Formation energy, volume per atom and density of crystals that contain hydrogen

Using VASP, the formation energy, volume per atom and density were calculated at the PBE+D3 level for 7 crystals that contain hydrogen, and the values are summarised in the following table.

```json
[
  {"crystal": "SnH5CI3N2 (Amm2)", "formation energy (eV/atom)": -0.47, "volume per atom (Å³)": 21.0, "density (g/cm³)": 3.6},
  {"crystal": "SnH5CBr3N2 (Amm2)", "formation energy (eV/atom)": -0.56, "volume per atom (Å³)": 17.7, "density (g/cm³)": 3.1},
  {"crystal": "SnH5CN2Cl3 (Amm2)", "formation energy (eV/atom)": -0.61, "volume per atom (Å³)": 16.4, "density (g/cm³)": 2.3},
  {"crystal": "CsRb3H4 (Pm-3m)", "formation energy (eV/atom)": -0.17, "volume per atom (Å³)": 28.4, "density (g/cm³)": 2.9},
  {"crystal": "Rb2Pb2H5Br (P4/mmm)", "formation energy (eV/atom)": -0.19, "volume per atom (Å³)": 24.0, "density (g/cm³)": 4.6},
  {"crystal": "Rb2Sn2H5Br (P4/mmm)", "formation energy (eV/atom)": -0.17, "volume per atom (Å³)": 22.0, "density (g/cm³)": 3.7},
  {"crystal": "Cs3RbH4 (Pm-3m)", "formation energy (eV/atom)": -0.18, "volume per atom (Å³)": 31.0, "density (g/cm³)": 3.3}
]
```

The mean formation energy is -0.55 eV/atom for the 3 crystals that contain carbon and -0.18 eV/atom for those that do not. Crystals with a higher formation energy generally have a larger volume per atom as well. Rb2Sn2H5Br and Cs3RbH4 depart from this pattern: with -0.17 eV/atom against -0.18 eV/atom, Rb2Sn2H5Br has the higher formation energy, yet its volume per atom of 22.0 Å³ is smaller than the 31.0 Å³ found for Cs3RbH4.